Crystals of space group R3m: shear modulus, elastic constant C33 and volume per atom

Listed: shear modulus, elastic constant C33 and volume per atom of 20 crystals of space group R3m. All values were calculated with PBE in VASP.

```
crystal	shear modulus (GPa)	C33 (GPa)	volume per atom (Å³)
YSc2AlN4	121.37	415.3	11.550
In4SbAsP2	24.05	94.9	29.635
TaMoN	73.01	426.6	12.835
AlInAs2	31.48	113.3	26.425
Al2GaB2N5	102.63	592.3	8.998
Zr2Co2BiSb	70.14	202.9	19.480
Al2Ga2SbAs3	29.21	120.7	25.265
Ga3B2SbAs4	45.89	174.0	20.814
Al5SbAs3P	38.06	132.6	24.230
AlInHgO4	22.07	275.8	12.940
MgHg4S5	16.00	83.2	26.184
Al2In3As4P	30.70	114.7	26.436
TaNbMo3	91.99	311.7	16.663
CsKICl	5.57	17.6	45.132
MgCd4Se5	15.19	74.4	29.225
BaTiO3	41.06	196.8	13.540
ScAlSb2	9.05	83.0	33.184
MgAlInO4	66.69	255.3	11.519
ZnCd3HgTe5	14.24	64.9	34.996
Ga2In3Sb2As3	24.61	93.7	29.899
```

A tendency is seen for the volume per atom to be smaller in crystals whose elastic constant C33 is higher. An exception is In4SbAsP2: its elastic constant C33 is higher than that of MgHg4S5 (94.9 GPa against 83.2 GPa), yet its volume per atom is larger (29.635 Å³ against 26.184 Å³).

Volumes calculated with PBE are usually slightly larger than measured ones, so the densities come out slightly too low.